## A look at shear modulus, Poisson's ratio and transverse speed of sound across crystals that contain gallium

We calculated shear modulus, Poisson's ratio and transverse speed of sound for 10 crystals that contain gallium with MACE-MPA-0, using MACE, and put the results in the table below.

```
crystal       structure  shear modulus (GPa)  Poisson's ratio  transverse speed of sound (km/s)
GaB5Sb2As4           Cm                   47             0.31                              2.91
Mn2GaTlNi4         R-3m                   38             0.36                              2.01
Al3Ga4InO12       P-3m1                   75             0.32                              3.79
YGaO3              C2/m                   53             0.32                              3.27
Ga3InSb4           Pmm2                   23             0.29                              2.08
AlGa4As5             Cm                   34             0.29                              2.65
Al4GaP5            Imm2                   44             0.30                              4.05
GaInO3             C2/m                   54             0.31                              3.00
LiGa3        Cu3Au type                   15             0.34                              1.68
Al5Ga3Au4         P-43m                   31             0.35                              1.93
```

Roughly speaking, crystals with a higher transverse speed of sound tend to have a higher shear modulus too. One exception is Al4GaP5 against GaInO3: Al4GaP5 has the higher transverse speed of sound (4.05 km/s versus 3.00 km/s), but its shear modulus is lower, 44 GPa versus 54 GPa.